## Work function and surface energy of films that contain platinum

The table lists 6 films that contain platinum with their work function and surface energy. All values were calculated with r2SCAN+SOC in the unnamed plane-wave code.

```
crystal         crystal structure    film  work function (eV)  surface energy (J/m²)
Mg2Pt(101)                 I4/mcm   6.3 Å                 3.9                    1.2
AgPtBi2(10-10)              P-3m1  11.5 Å                 4.1                    0.6
Mg2PtSn(11-20)           P6_3/mmc  11.5 Å                 4.2                    0.9
Mg2TaPt3(101)              P4/mmm  11.1 Å                 4.2                    1.9
PdPtSi2(010)               Pmc2_1  18.0 Å                 4.8                    2.1
Pt3Ru2(10-11)                R-3m   9.4 Å                 5.1                    2.4
```

Pt3Ru2(10-11) has the largest work function in the table, 5.1 eV. Mg2Pt(101) has the smallest, 3.9 eV. The work function and the surface energy tend to rise together. A larger work function usually comes with a higher surface energy.

Compare AgPtBi2(10-10) and Mg2Pt(101): work function 4.1 eV and 3.9 eV, surface energy 0.6 J/m² and 1.2 J/m². Here the crystal with the larger work function has the lower surface energy, against the trend. The mean work function is 4.1 eV for the 3 crystals that contain magnesium, and 4.7 eV for the rest.